**A table of density of states near the Fermi level and mean nearest-neighbour distance for sheets that contain phosphorus**

For 16 sheets that contain phosphorus, the density of states near the Fermi level and mean nearest-neighbour distance were calculated with PBE+D3(BJ) in VASP, and the table gathers the results.

\begin{tabular}{lrrr}
\hline
crystal & form & DOS within 0.2 eV of the Fermi level (states/eV per atom) & mean nearest-neighbour distance (Å) \\
\hline
La2PI2 & 2 layers & 0.37 & 3.074 \\
Hf2P3I3 & single layer & 0.24 & 2.620 \\
Hg2PBr & 3 layers & 0.12 & 2.578 \\
Ti2PTe2 & single layer & 0.51 & 2.577 \\
MoPI & 3 layers & 0.39 & 2.551 \\
TaPbPCl & 2 layers & 0.35 & 2.541 \\
ZrTiP2Cl2 & single layer & 0.14 & 2.499 \\
MoPBr & 2 layers & 0.53 & 2.496 \\
ScNbPS2 & single layer & 0.43 & 2.485 \\
HfPbPN & 3 layers & 0.40 & 2.436 \\
SbP2 & 2 layers & 0.33 & 2.373 \\
Ni2PBr2Cl & single layer & 0.38 & 2.343 \\
Ni3P3TeCl3 & single layer & 0.56 & 2.248 \\
V2AsPS6 & single layer & 0.52 & 2.228 \\
NiPS3 & 2 layers & 0.26 & 2.122 \\
InPN2 & 2 layers & 0.22 & 1.810 \\
\hline
\end{tabular}

Set against each other, the densities of states near the Fermi level and mean nearest-neighbour distances of these crystals scatter without a clear pattern. Of all the crystals listed, La2PI2 has the largest mean nearest-neighbour distance (3.074 Å) and InPN2 the smallest mean nearest-neighbour distance (1.810 Å).